This table holds calculated values of the cohesive energies for 13 crystals of two elements. The calculations were done in VASP 6.6.1 at the RPA@HF level. The crystal structures used here had been relaxed beforehand with AFQMC. We should keep in mind that the mean atomic mass comes from the formula alone, not from the calculations.

```
crystal             mean atomic mass (u)  cohesive energy (eV/atom)
MgSe (rock salt)                    51.6                       3.35
SiGe (zinc blende)                  50.4                       3.97
MgSe (zinc blende)                  51.6                       3.38
AlN (zinc blende)                   20.5                       5.45
CdF2 (fluorite)                     50.1                       3.14
PbS (rock salt)                    119.6                       3.29
PbTe (zinc blende)                 167.4                       2.49
GeC (zinc blende)                   42.3                       5.03
BP (zinc blende)                    20.9                       4.93
SrF2 (fluorite)                     41.9                       5.18
MgO (CsCl type)                     20.2                       4.07
CdS (zinc blende)                   72.2                       2.59
MgS (rock salt)                     28.2                       3.79
```

The highest cohesive energy in the table belongs to AlN (5.45 eV/atom). The lowest cohesive energy belongs to PbTe (2.49 eV/atom). There is a general tendency for the cohesive energy to be lower in crystals whose mean atomic mass is higher. Not every pair follows this. Although SrF2 has a higher mean atomic mass than MgO (41.9 u against 20.2 u), its cohesive energy is higher (5.18 eV/atom against 4.07 eV/atom). For the 3 crystals that contain sulfur, the mean cohesive energy comes to 3.22 eV/atom. The remaining crystals average 4.10 eV/atom.